So far, 12 point defects in crystals that contain silver have been calculated with PBE in VASP, and their density of states near the Fermi level, outward shift of the neighbours and maximum shift of a host atom are listed in the table.

| crystal | crystal structure | defect | DOS within 0.4 eV of the Fermi level (states/eV per atom) | mean outward shift of neighbours (Å) | max. shift of a host atom (Å) |
|---|---|---|---|---|---|
| Ag2F | CdI2 type | F vacancy, cell of 26 atoms | 0.152 | -0.027 | 0.1 |
| CaAg2P2 | I4/mmm | P vacancy, cell of 24 atoms | 0.261 | -0.168 | 0.2 |
| Lu2AgIrBi2 | R3m | Bi vacancy (4-fold site), cell of 23 atoms | 0.288 | -0.030 | 0.2 |
| Li2AgSn | F-43m | Ag vacancy, cell of 31 atoms | 0.296 | -0.092 | 0.1 |
| ZnInAg6 | P4/mmm | Zn-on-In antisite, cell of 32 atoms | 0.300 | -0.050 | 0.1 |
| InAg9SnSb | P4mm | Ag vacancy (next to 8 Ag, 2 In and 2 Sn), cell of 23 atoms | 0.339 | -0.024 | 0.1 |
| AlAg | R-3m | Al vacancy, cell of 31 atoms | 0.354 | -0.017 | 0.0 |
| AlNiCuAg | F-43m | Cu vacancy, cell of 31 atoms | 0.433 | -0.124 | 0.3 |
| Al2NiAgRu | I4mm | Ni-on-Ru antisite, cell of 25 atoms | 0.441 | -0.017 | 0.1 |
| Hf2CdAg | P4mm | Ag-on-Hf antisite (next to 4 Ag and 8 Hf), −1.5% biaxial strain in the (001) plane, cell of 32 atoms | 0.512 | -0.020 | 0.1 |
| CaAg | Cmcm | Ca vacancy, cell of 23 atoms | 0.531 | 0.033 | 0.1 |
| KAgMo2C2 | P-6m2 | Ag vacancy, cell of 23 atoms | 0.624 | 0.056 | 0.3 |

- Among these crystals, the Ag vacancy in KAgMo2C2 has the highest density of states near the Fermi level (0.624 states/eV per atom) and the F vacancy in Ag2F the lowest (0.152 states/eV per atom).
- As a rule, a larger outward shift of the neighbours goes along with a higher density of states near the Fermi level in this table.
- Against this trend, the F vacancy in Ag2F has a larger outward shift of the neighbours than the Cu vacancy in AlNiCuAg (-0.027 Å and -0.124 Å), but its density of states near the Fermi level of 0.152 states/eV per atom is lower than the 0.433 states/eV per atom of the Cu vacancy in AlNiCuAg.